Calculated band gap, volume per atom and effective electron mass of crystals that contain sulfur

The table below lists the band gap, volume per atom and effective electron mass of 9 crystals that contain sulfur, as calculated with PBEsol in VASP. The column of mean atomic masses was derived from the formulas, not from the calculations.

```
crystal,band gap (eV),volume per atom (Å³),electron mass (mₑ),mean atomic mass (u)
FeS2 (Pa-3),0.291,12.61,0.337,39.99
LiAgS (P4/nmm),0.944,15.40,0.166,48.96
ZnCu2GeS4 (Aem2),0.390,18.23,0.116,49.17
Be2HgS3 (P3m1),1.105,17.42,0.230,52.47
BaZrS3 (P3m1),1.222,24.76,0.761,64.95
GaAgSeS (I2_12_12_1),0.637,22.50,0.090,72.16
PtSnS4 (P-4m2),1.301,21.64,0.552,73.67
NaBiS2 (I4_1/amd),0.775,22.93,0.143,74.02
Ir2SbAsS2 (P2_1),1.126,17.20,0.581,107.54
```

- On the whole, a larger band gap is accompanied by a larger effective electron mass, though some exceptions occur.
- Exceptions do occur. For NaBiS2, a band gap of 0.775 eV is found together with an effective electron mass of 0.143 mₑ, and for FeS2, a band gap of 0.291 eV together with an effective electron mass of 0.337 mₑ. Thus NaBiS2 has the larger band gap, but its effective electron mass is smaller.
- Of the crystals listed, PtSnS4 has the largest band gap (1.301 eV), while FeS2 has the smallest band gap (0.291 eV).
- Although the band gap is almost equal for Be2HgS3 (1.105 eV) and Ir2SbAsS2 (1.126 eV), a clear difference in effective electron mass is found, 0.230 mₑ compared with 0.581 mₑ.

With PBEsol, the calculated band gaps are usually smaller than the measured ones.